Logged here are 10 crystals that contain oxygen with their densities of states at the Fermi level, computed at the r2SCAN+rVV10 level using VASP. These runs used structures relaxed previously with PBEsol. Unlike the other columns, the mean atomic mass is not a computed quantity but follows from the formula.

\begin{tabular}{lrrr}
\hline
crystal & structure & mean atomic mass (u) & DOS at the Fermi level (states/eV per atom) \\
\hline
VPb2BiO6 & P4/mmm & 77.0 & 0.053 \\
TaPb2BiO6 & P4/mmm & 90.0 & 0.170 \\
NbPb2BiO6 & P4/mmm & 81.2 & 0.192 \\
LiWO2 & R-3m & 55.7 & 0.202 \\
LiMoO2 & R-3m & 33.7 & 0.228 \\
NiAgO2 & P6\_3/mmc & 49.6 & 0.379 \\
LaFe2BiO6 & R3 & 55.6 & 0.476 \\
TiFe2BiO6 & R3 & 46.5 & 0.525 \\
AlFe2BiO6 & R3 & 44.4 & 0.566 \\
ScFe2BiO6 & R3 & 46.2 & 0.679 \\
\hline
\end{tabular}

The density of states at the Fermi level is highest for ScFe2BiO6 (0.679 states/eV per atom) and lowest for VPb2BiO6 (0.053 states/eV per atom). There is a general tendency in the table for a higher mean atomic mass to go with a lower density of states at the Fermi level, although it does not hold for every pair. TiFe2BiO6 goes against this: its mean atomic mass is higher than that of LiMoO2 (46.5 u against 33.7 u), yet its density of states at the Fermi level is higher (0.525 states/eV per atom against 0.228 states/eV per atom). Mean atomic mass hardly separates LiWO2 from LaFe2BiO6 (55.7 u and 55.6 u), whereas density of states at the Fermi level does so clearly (0.202 states/eV per atom and 0.476 states/eV per atom). Replacing one element by its heavier neighbour in the same group does not shift the density of states at the Fermi level consistently one way, as VPb2BiO6 0.053 states/eV per atom, NbPb2BiO6 0.192 states/eV per atom, TaPb2BiO6 0.170 states/eV per atom shows.